Comparison of crystals of space group I4_1/amd by calculated maximum zone-centre phonon frequency without LO shift and mean nearest-neighbour distance

Calculations with PET-OMat-S+D3(BJ) in UPET were carried out for 9 crystals of space group I4_1/amd. The resulting maximum zone-centre phonon frequency without LO shift and mean nearest-neighbour distance are summarized in the table.

| crystal | max. phonon at Γ, no LO shift (cm⁻¹) | mean nearest-neighbour distance (Å) |
|---|---|---|
| LaAsO4 | 823.1 | 1.839 |
| Li3GaN2 | 964.2 | 1.897 |
| Li3InN2 | 947.8 | 1.926 |
| TiO2 | 619.6 | 1.939 |
| YAlN2 | 643.0 | 2.040 |
| YGaN2 | 614.0 | 2.062 |
| LuVS4 | 514.4 | 2.228 |
| YScN2 | 487.0 | 2.277 |
| YInN2 | 498.4 | 2.314 |

Values of the mean nearest-neighbour distance range from 1.839 Å for LaAsO4 to 2.314 Å for YInN2. Across the table, a higher maximum zone-centre phonon frequency without LO shift mostly coincides with a smaller mean nearest-neighbour distance. The tendency does not hold for Li3GaN2 and LaAsO4. With a maximum zone-centre phonon frequency without LO shift of 964.2 cm⁻¹, Li3GaN2 exceeds LaAsO4 (823.1 cm⁻¹), but its mean nearest-neighbour distance, 1.897 Å, is larger than that of LaAsO4, 1.839 Å. A steady rise in the mean nearest-neighbour distance is observed when a single element is replaced by its heavier group homologues (YAlN2 2.040 Å, YGaN2 2.062 Å, YInN2 2.314 Å).